# Table of Fermi velocity and density for crystals of two elements

I ran PBEsol calculations in Quantum ESPRESSO 7.5 for 9 crystals of two elements. The table gives their Fermi velocity and density.

```
crystal   structure  mean Fermi velocity (×10⁵ m/s)  density (g/cm³)
FeW3          Fm-3m                             3.1             17.3
WMo            Cmme                             7.4             15.0
TaNi3        I4/mmm                             4.4             12.5
TaAl      CsCl type                             4.4             10.6
CoCu           Pmmn                             3.3              9.4
AlMo2        I4/mmm                             3.4              8.0
CoSi           C2/m                             2.3              6.8
Li3Ta    Cu3Au type                             1.9              5.2
CoCl3     ReO3 type                             2.4              2.9
```

The Fermi velocity ranges from 1.9 ×10⁵ m/s for Li3Ta to 7.4 ×10⁵ m/s for WMo. Crystals with a higher Fermi velocity mostly have a higher density as well. It is a tendency, not a strict rule.

TaAl is one case that doesn't fit. Its Fermi velocity of 4.4 ×10⁵ m/s is higher than the 3.1 ×10⁵ m/s of FeW3. Its density of 10.6 g/cm³ is lower than the 17.3 g/cm³ of FeW3. Averaged over the 3 crystals that contain cobalt, the Fermi velocity is 2.7 ×10⁵ m/s. For the rest it is 4.1 ×10⁵ m/s.